The 14 crystals that contain zirconium in the table below are compared by their volume per atom and shear modulus. Every entry is a calculated value, obtained with MACE-MPA-0 as implemented in MACE.

\begin{tabular}{lrrr}
\hline
crystal & structure & volume per atom (Å³) & shear modulus (GPa) \\
\hline
ZrHf2C2N & P-3m1 & 12.5 & 185.29 \\
Zr5CN4 & C2/m & 12.4 & 150.09 \\
ZrMo2N3 & Cmc2\_1 & 11.0 & 120.38 \\
CaZrB4C4 & P4/m & 9.6 & 105.09 \\
ZrTa2CN2 & Pm & 12.3 & 93.93 \\
Zr3HfO8 & Immm & 13.2 & 89.98 \\
Ba2SrZr3O9 & Pmm2 & 15.2 & 78.69 \\
ZrHfSiB & P4/mmm & 16.9 & 73.78 \\
Zr3Hf2Pb5O15 & R3m & 15.1 & 54.56 \\
Zr2W3N5 & R-3m & 11.2 & 50.21 \\
ZrNbPb2O6 & P4mm & 14.7 & 35.08 \\
YZr3 & Cu3Au type & 25.1 & 32.17 \\
Zr2TiSnTe8 & P2/m & 33.4 & 8.34 \\
ZrSnPb2Se6 & Cm & 34.8 & 6.22 \\
\hline
\end{tabular}

Where the volume per atom is larger, the shear modulus is generally lower. The tendency does not hold everywhere. For Zr3HfO8, the volume per atom is 13.2 Å³, above the 11.2 Å³ of Zr2W3N5, but the shear modulus of Zr3HfO8, 89.98 GPa, is higher than that of Zr2W3N5, 50.21 GPa.

A further departure from the trend concerns ZrHf2C2N and CaZrB4C4. Although the volume per atom of ZrHf2C2N is larger, at 12.5 Å³ compared with 9.6 Å³, its shear modulus is higher, with 185.29 GPa against 105.09 GPa for CaZrB4C4. ZrHf2C2N and ZrTa2CN2 have nearly the same volume per atom, 12.5 Å³ and 12.3 Å³, but clearly different shear moduli: 185.29 GPa and 93.93 GPa.